## A computational survey of effective electron mass and band gap in crystals that contain antimony

Using WC within Quantum ESPRESSO, we calculated the effective electron mass and band gap of 9 crystals that contain antimony. The results are collected in the table. Prior to these calculations, all structures had been relaxed using PBEsol. The mean atomic mass listed in the table is derived from the composition rather than from the calculations.

| crystal | electron mass (mₑ) | band gap (eV) | mean atomic mass (u) |
|---|---|---|---|
| InAlSb2 (R3m) | 0.028 | 0.34 | 96.3 |
| NiSb2O6 (P-31m) | 0.256 | 0.59 | 44.2 |
| Al5Sb3As2 (I-4m2) | 0.122 | 0.70 | 65.0 |
| Al3GaSb4 (I-42m) | 0.141 | 0.77 | 79.7 |
| RuSbS (P2_1/c) | 0.629 | 0.93 | 85.0 |
| B6Sb (R-3m) | 0.219 | 2.03 | 26.7 |
| B12SbP (R3m) | 0.343 | 2.55 | 20.2 |
| Li2TaSbO6 (R-3) | 0.640 | 3.07 | 41.3 |
| Ca2ScSbO6 (I4/m) | 0.614 | 3.83 | 34.3 |

The effective electron mass generally follows the band gap, being larger in crystals whose band gap is larger. A counterexample is given by Al3GaSb4 and NiSb2O6. With a band gap of 0.77 eV, Al3GaSb4 exceeds NiSb2O6 (0.59 eV) in this respect, but its effective electron mass, 0.141 mₑ, is smaller than the 0.256 mₑ found for NiSb2O6. The effective electron mass ranges from 0.028 mₑ for InAlSb2 to 0.640 mₑ for Li2TaSbO6.